Below are 13 oxygen vacancies in crystals that contain oxygen. Their defect formation energy and maximum gap near the Fermi level were calculated using r2SCAN as implemented in the unnamed plane-wave code.

| crystal | crystal structure | defect | defect formation energy (eV) | max. gap near the Fermi level (eV) |
|---|---|---|---|---|
| AlGaO3 | Cm | O vacancy (next to 3 Al), cell of 29 atoms | 7.1 | 2.351 |
| Si3GeO8 | Cmmm | O vacancy (site 3 of 3), cell of 47 atoms | 6.8 | 3.624 |
| Lu4NbAlO10 | Cc | O vacancy (site 5 of 10), cell of 31 atoms | 6.6 | 2.078 |
| Zr3GeO8 | I-42m | O vacancy (3-fold site), cell of 47 atoms | 6.4 | 2.793 |
| Al2O3 | R3m | O vacancy (site 1 of 3), cell of 34 atoms | 6.2 | 3.941 |
| Sc2AlInO6 | R3 | O vacancy (site 1 of 2), cell of 39 atoms | 6.1 | 2.394 |
| K2TaNbO6 | P4/mmm | O vacancy (next to 2 Nb), cell of 29 atoms | 5.9 | 2.302 |
| SiGe2SnO8 | C2/m | O vacancy (next to 2 Ge and 1 Si), cell of 35 atoms | 4.8 | 2.361 |
| Zn3AlInO6 | R3m | O vacancy (site 6 of 6), cell of 32 atoms | 4.6 | 1.499 |
| Zn3CdO4 | P3m1 | O vacancy (site 3 of 8), cell of 47 atoms | 4.2 | 0.469 |
| ZnO | P4_2/mnm | O vacancy, +3% biaxial strain in the (001) plane, cell of 31 atoms | 4.2 | 1.920 |
| CaGe2O5 | P-1 | O vacancy (site 5 of 5), cell of 31 atoms | 4.1 | 2.990 |
| Sc2O3 | C2/m | O vacancy (site 1 of 5), cell of 44 atoms | 0.3 | 2.815 |

Across these crystals, the defect formation energy shows no clear trend with the maximum gap near the Fermi level. The maximum gap near the Fermi level hardly separates the O vacancy in Zr3GeO8 (2.793 eV) from the O vacancy in Sc2O3 (2.815 eV), yet their defect formation energies are 6.4 eV and 0.3 eV.

All defects are neutral, with energies given for atoms exchanged with the pure elements.